Calculated band gaps of crystals of three elements

For 14 crystals of three elements, the band gaps below were computed with B3LYP using the unnamed plane-wave code. Unlike the other columns, the mean atomic mass is fixed by the formula.

```
crystal	structure	mean atomic mass (u)	band gap (eV)
SrMgF4	Cmc2_1	31.32	9.29
CsCaF3	cubic perovskite	46.00	9.27
RbZnF3	cubic perovskite	41.57	6.47
ZnAl2O4	spinel	26.19	6.35
TlCdF3	cubic perovskite	74.76	5.79
CsCdF3	cubic perovskite	60.46	5.49
BaZrO3	cubic perovskite	55.31	5.11
CdAl2O4	spinel	32.91	4.94
K2PtCl6	Fm-3m	54.00	3.53
Cs2HfI6	Fm-3m	133.97	3.43
CsCdCl3	cubic perovskite	70.33	3.40
CsPbCl3	cubic perovskite	89.29	3.08
BaSnO3	cubic perovskite	60.81	2.89
CsPbBr3	cubic perovskite	115.96	2.59
```

SrMgF4 has the largest band gap in the table, 9.29 eV, and CsPbBr3 the smallest, 2.59 eV. Broadly, mean atomic mass and band gap run opposite, so a higher mean atomic mass usually means a smaller band gap. Compare TlCdF3 and K2PtCl6: the mean atomic mass is 74.76 u against 54.00 u, so higher for TlCdF3, but the band gap of TlCdF3, 5.79 eV, is larger than the 3.53 eV of K2PtCl6. For the 5 crystals that contain fluorine, the band gap averages 7.26 eV. For the others it averages 3.92 eV.